Calculated refractive index at 193 nm and density of crystals that contain aluminium

For 12 crystals that contain aluminium, refractive index at 193 nm and density were calculated with r2SCAN in VASP 6.6.1 and are tabulated below. Mean atomic masses come directly from the formulas, not from the calculations.

| crystal | structure | mean atomic mass (u) | refractive index at 193 nm | density (g/cm³) |
|---|---|---|---|---|
| Al7InN8 | P-3m1 | 25.98 | 3.2 | 4.8 |
| AlCuS2 | I-42d | 38.66 | 2.7 | 3.5 |
| LaYAl2O6 | P-3m1 | 37.78 | 2.5 | 5.0 |
| AlCuSe2 | P6_3/mmc | 62.12 | 2.5 | 4.7 |
| AlCuSe2 | R3m | 62.12 | 2.3 | 4.7 |
| AlGaAu2Se4 | I-4 | 100.82 | 2.2 | 6.9 |
| Al3GaTe2Se2S2 | P1 | 62.79 | 2.1 | 3.8 |
| Al2AsN | Cm | 35.72 | 2.1 | 3.8 |
| Lu2YAlN | P4/mmm | 95.97 | 1.4 | 7.8 |
| Lu5YAl2N2 | I4/mmm | 104.57 | 1.3 | 8.7 |
| LuY2AlN | P4/mmm | 78.75 | 1.2 | 6.2 |
| AlGa4In3Sb8 | Pm | 101.53 | 0.9 | 5.4 |

The highest refractive index at 193 nm belongs to Al7InN8 (3.2), the lowest to AlGa4In3Sb8 (0.9). Crystals whose mean atomic mass is higher tend to have a lower refractive index at 193 nm. Compared with Al2AsN, AlCuSe2 (P6_3/mmc) has a higher mean atomic mass (62.12 u, 35.72 u) and still a higher refractive index at 193 nm (2.5, 2.1). The 3 crystals that contain lutetium have a mean refractive index at 193 nm of 1.3, the others one of 2.3. Whether every one of these crystals can be made is not shown by such calculations. Some exist only on paper.